**Minimum optical phonon frequency, density and density of states near the Fermi level of crystals of three elements, calculated values**

We report the minimum optical phonon frequency, density and density of states near the Fermi level of 19 crystals of three elements. Each value was calculated with r2SCAN, as implemented in the unnamed code.

| crystal | structure | min. optical phonon at Γ (cm⁻¹) | density (g/cm³) | DOS within 0.2 eV of the Fermi level (states/eV per atom) |
|---|---|---|---|---|
| TiWGe | I4mm | 174 | 10.90 | 0.399 |
| LaPd2Ge2 | I4/mmm | 47 | 8.48 | 0.505 |
| Hg2TeS | P4/mmm | -31 | 9.37 | 0.437 |
| Ga2PN | P3m1 | 96 | 4.91 | 0.059 |
| TaWO4 | Cmmm | 121 | 10.44 | 0.450 |
| MnAlCu2 | Heusler | 150 | 6.73 | 0.312 |
| Ta2VN3 | P-62m | 190 | 11.65 | 0.177 |
| AlCuRu2 | I-4m2 | 149 | 9.25 | 0.894 |
| Mg3ZnIn2 | P-62m | 69 | 4.68 | 0.356 |
| ThBiSe | P4/nmm | 53 | 10.15 | 0.418 |
| ZrIrP2 | P4/nmm | 63 | 8.97 | 0.409 |
| TiCrO3 | R3c | -965 | 4.88 | 0.716 |
| Ti2AlGa | Pmmm | 154 | 5.08 | 0.708 |
| NaSiSn | P4/nmm | 59 | 3.55 | 0.259 |
| Au2PbP2 | Cmcm | 16 | 10.40 | 0.317 |
| TaWMo2 | F-43m | 188 | 14.27 | 0.411 |
| ScVMo2 | P2/m | 114 | 7.42 | 0.921 |
| PtWMo2 | P4/mmm | 124 | 15.34 | 0.746 |
| HfTa3C4 | P4/mmm | 117 | 14.01 | 0.295 |

Ordering the crystals by density of states near the Fermi level does not produce a recognizable trend in the minimum optical phonon frequency. TiCrO3 and Ti2AlGa have nearly the same density of states near the Fermi level (0.716 states/eV per atom and 0.708 states/eV per atom) but clearly different values of the minimum optical phonon frequency (-965 cm⁻¹ and 154 cm⁻¹).

Where the table lists a negative phonon frequency, the frequency is imaginary, and the structure is unstable in the form considered.